### Crystals of two elements: Fermi velocity and density of states near the Fermi level

The following table contains Fermi velocity and density of states near the Fermi level for 9 crystals of two elements. The values were calculated with VASP at the optB88-vdW level. The calculations were performed on structures previously relaxed at the PBE level. The column of mean atomic masses is taken from the formulas and does not stem from the calculations.

```
crystal  structure  mean Fermi velocity (×10⁵ m/s)  mean atomic mass (u)  DOS within 0.2 eV of the Fermi level (states/eV per atom)
IrRu     CsCl type                            3.14                 146.6                                                       1.97
NbN      NiAs type                            4.46                  53.5                                                       0.20
FeNi        P4/mmm                            4.46                  57.3                                                       0.66
AlRh     CsCl type                            4.88                  64.9                                                       0.30
AuPt        P4/mmm                            4.88                 196.0                                                       0.80
Rh2Ir    CdI2 type                            5.15                 132.7                                                       1.25
TaB2        P6/mmm                            8.68                  67.5                                                       0.33
AlAg          C2/m                            9.55                  67.4                                                       0.37
SiGe          P2/c                           10.59                  50.4                                                       0.39
```

No clear relation between the Fermi velocity and the mean atomic mass is apparent in this table. Among the crystals listed, SiGe has the highest Fermi velocity, at 10.59 ×10⁵ m/s, and IrRu the lowest, at 3.14 ×10⁵ m/s.